For 10 films that contain gallium, electron affinity and ionisation energy were computed with PBE, using GPAW 26.7.0, and are collected below. Before these calculations, all crystal structures had been relaxed with PBEsol.

\begin{tabular}{lrrrr}
\hline
crystal & crystal structure & film & electron affinity (eV) & ionisation energy (eV) \\
\hline
GaInAs2(11-20) & P3m1 & 6.2 Å & 4.367 & 5.209 \\
AlGa5P6(010) & Cm & 17.3 Å & 4.340 & 5.404 \\
Ga3AsP2(11-20) & P3m1 & 7.8 Å & 4.089 & 5.222 \\
GaCuSeS(010) & Cc & 11.5 Å & 4.033 & 5.201 \\
Ga3Sb2As(100) & I-4m2 & 4.2 Å & 4.007 & 4.789 \\
AlGaSbAs(11-20) & P3m1 & 8.3 Å & 3.977 & 5.012 \\
GaAlAs2(010) & Cm & 8.0 Å & 3.969 & 5.056 \\
GaIn2As3(11-20) & P3m1 & 8.4 Å & 3.932 & 4.926 \\
AlGa2N3(10-10) & – & 8 Å, Al at the surface & 3.571 & 5.443 \\
GaAlN2(11-20) & P3m1 & 9.4 Å & 3.431 & 5.821 \\
\hline
\end{tabular}

Plotted against each other, electron affinity and ionisation energy scatter without a clear trend in this set.